The table holds calculated distance to the site's neighbours, change in volume per atom and maximum gap near the Fermi level. It covers 7 tin-doped crystals. The calculations used PBE+D3(BJ) in GPAW 26.7.0.

| crystal | crystal structure | defect | mean distance to neighbours (Å) | change in volume (%) | max. gap near the Fermi level (eV) |
|---|---|---|---|---|---|
| Ga3InSe4 | P3m1 | Sn-doped, cell of 32 atoms | 2.659 | -0.1 | 0.325 |
| Ga4TeSe2S | P3m1 | Sn-doped, cell of 32 atoms | 2.758 | 0.9 | 0.269 |
| GaS | R-3m | Sn-doped, cell of 28 atoms | 2.631 | 2.5 | 0.848 |
| AlPS4 | P-42c | Sn-doped, cell of 24 atoms | 2.593 | 2.0 | 1.109 |
| GaInS2 | R3m | Sn-doped, cell of 28 atoms | 2.691 | 2.6 | 0.432 |
| Ga3InSe2S2 | P3m1 | Sn-doped, cell of 32 atoms | 2.618 | 1.8 | 0.345 |
| Ga2TeSe | R3m | Sn-doped, cell of 28 atoms | 2.710 | 1.3 | 0.228 |

As a rule, the maximum gap near the Fermi level is larger where the change in volume per atom is larger. The rule is not strict. An exception: Sn-doped GaInS2 has a larger change in volume per atom than Sn-doped AlPS4 (2.6 % against 2.0 %). Its maximum gap near the Fermi level is smaller all the same (0.432 eV against 1.109 eV).